### Films with (100) faces that contain selenium: band gap and ionisation energy

Listed below are 6 films with (100) faces that contain selenium. For each, the band gap and ionisation energy were obtained by calculation with LDA in PySCF 2.15.1. All calculations use structures relaxed beforehand with r2SCAN.

```
crystal,crystal structure,film,band gap (eV),ionisation energy (eV)
Pb5SeS4(100),C2/m,18.5 Å,0.54,4.76
SnPb2Se3(100),I4/mmm,8.6 Å,0.79,4.84
Pb7SeS6(100),C2/m,8.6 Å,0.55,4.92
Pb2SeS(100),P4/nmm,4.2 Å,1.45,5.05
Cd2SeS(100),P4/nmm,4.0 Å,0.79,5.41
Ag3PSe4(100),Pmn2_1,7.8 Å,1.23,5.66
```

A higher ionisation energy goes, as a rule, with a larger band gap. Of Pb7SeS6(100) and SnPb2Se3(100), it is Pb7SeS6(100) that has the higher ionisation energy (4.92 eV, against 4.84 eV for SnPb2Se3(100)). Its band gap, however, is smaller: 0.55 eV against 0.79 eV. The band gap ranges from 0.54 eV for Pb5SeS4(100) to 1.45 eV for Pb2SeS(100).